Current results on ionisation energy and electron affinity for films that contain magnesium

This report covers 9 films that contain magnesium. For each of them I calculated the ionisation energy and electron affinity with LDA in SIESTA, and the table gives the values. For the structures I used geometries previously relaxed with r2SCAN.

| crystal | crystal structure | film | ionisation energy (eV) | electron affinity (eV) |
|---|---|---|---|---|
| Mg2Si(311) | antifluorite | 11.4 Å | 3.424 | 3.4 |
| MgZn4O5(100) | C2/m | 13.0 Å | 5.040 | 5.0 |
| MgTe(001) | rock salt | 11.9 Å | 5.221 | 4.5 |
| MgHgTe2(11-20) | R3m | 6.9 Å | 5.448 | 3.9 |
| MgZnCd3Te5(11-20) | R3m | 6.8 Å | 5.474 | 3.7 |
| MgZn2Cd2Te5(11-20) | R3m | 8.9 Å | 5.507 | 3.7 |
| MgHf2O5(001) | Cmcm | 15.5 Å | 5.614 | 1.8 |
| MgCd4Te4S(010) | Cm | 9.1 Å | 5.717 | 4.0 |
| MgZn2Cd3O6(10-10) | P31m | 15.2 Å | 5.750 | 5.0 |

Among the crystals that contain zinc, 4 in all, the electron affinity averages 4.3 eV, against 3.5 eV for the others. I see no clear relation between ionisation energy and electron affinity in this table.